Below are the Fermi velocity, Debye temperature and density of states near the Fermi level of 10 crystals that contain hafnium. All values come from r2SCAN calculations run in VASP.

| crystal | structure | mean Fermi velocity (×10⁵ m/s) | elastic Debye temperature (K) | DOS within 0.2 eV of the Fermi level (states/eV per atom) |
|---|---|---|---|---|
| YZrHf2 | Pmm2 | 3.0 | 269.4 | 0.8 |
| LuZrHf2 | Pmm2 | 3.1 | 262.3 | 0.7 |
| HfAl | P4/mmm | 5.6 | 345.4 | 0.7 |
| HfIr3 | Cu3Au type | 5.1 | 383.8 | 0.6 |
| HfCrC2 | P4/mmm | 2.5 | 525.0 | 0.5 |
| HfB | rock salt | 7.3 | 397.0 | 0.5 |
| HfAs | rock salt | 8.5 | 312.1 | 0.4 |
| HfCrN2 | P4/mmm | 6.2 | 615.7 | 0.3 |
| HfTaB2 | P4/mmm | 8.3 | 470.0 | 0.3 |
| HfSi | Cmcm | 5.5 | 404.2 | 0.2 |

HfCrN2 has the highest Debye temperature, 615.7 K, while LuZrHf2 has the lowest, 262.3 K. Across the table, the Debye temperature tends to be lower in crystals whose density of states near the Fermi level is higher. HfIr3 and HfAs go against this tendency. The density of states near the Fermi level of HfIr3 is higher (0.6 states/eV per atom against 0.4 states/eV per atom), yet its Debye temperature is higher: 383.8 K against 312.1 K.